# Electron mean free path at 300 K, density of states near the Fermi level and c-axis phonon-limited resistivity at 300 K computed for crystals of three elements

For 7 crystals of three elements, electron mean free path at 300 K, density of states near the Fermi level and c-axis phonon-limited resistivity at 300 K were calculated with r2SCAN using the unnamed code and are tabulated below.

| crystal | structure | electron mean free path at 300 K (nm) | DOS within 0.2 eV of the Fermi level (states/eV per atom) | c-axis phonon-limited resistivity at 300 K (μΩ cm) |
|---|---|---|---|---|
| Hf2InC | R3m | 20 | 0.23 | 88 |
| Zr4CN3 | I4/mmm | 7 | 0.28 | 26 |
| Ti2GaC | R-3m | 11 | 0.31 | 42 |
| Ti2GaN | P6_3/mmc | 8 | 0.40 | 24 |
| PdTeSe | P3m1 | 6 | 0.41 | 30 |
| Al3Co2Ag | P4/mmm | 15 | 0.47 | 11 |
| NbVMo2 | P4/mmm | 13 | 0.66 | 5 |

At 0.66 states/eV per atom, the density of states near the Fermi level of NbVMo2 is the highest density of states near the Fermi level in the table. At 0.23 states/eV per atom, that of Hf2InC is the lowest density of states near the Fermi level. As the density of states near the Fermi level rises, the c-axis phonon-limited resistivity at 300 K mostly falls. Compared with Zr4CN3, Ti2GaC has the higher density of states near the Fermi level (0.31 states/eV per atom against 0.28 states/eV per atom), yet its c-axis phonon-limited resistivity at 300 K of 42 μΩ cm is higher than the 26 μΩ cm of Zr4CN3. The mean density of states near the Fermi level is 0.27 states/eV per atom among the 3 crystals that contain carbon and 0.48 states/eV per atom among the others.